Crystals of space group Cm that contain nitrogen: density, minimum direct gap and mean nearest-neighbour distance

For 9 crystals of space group Cm that contain nitrogen, the density, minimum direct gap and mean nearest-neighbour distance given here were computed at the rev-vdW-DF2 level using CP2K.

```
crystal,density (g/cm³),minimum direct gap (eV),mean nearest-neighbour distance (Å)
AlB3P2N2,3.0,1.0,1.755
GaB3P2N2,3.8,0.5,1.761
ScAl4GaN6,3.7,3.5,1.918
ScAl4InN6,4.1,2.9,1.941
YAl2Ga3N6,4.9,2.1,1.941
YScAl4N6,3.7,2.8,1.944
YAl2In3N6,5.5,0.9,2.006
AlGa2In3N6,6.0,0.5,2.017
YSc3Al2N6,4.4,0.6,2.067
```

Crystals with a higher density tend to have a larger mean nearest-neighbour distance as well, although the trend is not without exceptions. The trend does not hold for YAl2In3N6 and YSc3Al2N6. Although the density of YAl2In3N6 is higher (5.5 g/cm³ compared with 4.4 g/cm³), its mean nearest-neighbour distance of 2.006 Å is smaller than the 2.067 Å of YSc3Al2N6. Among the crystals listed, YSc3Al2N6 has the largest mean nearest-neighbour distance, at 2.067 Å, while AlB3P2N2 has the smallest, at 1.755 Å.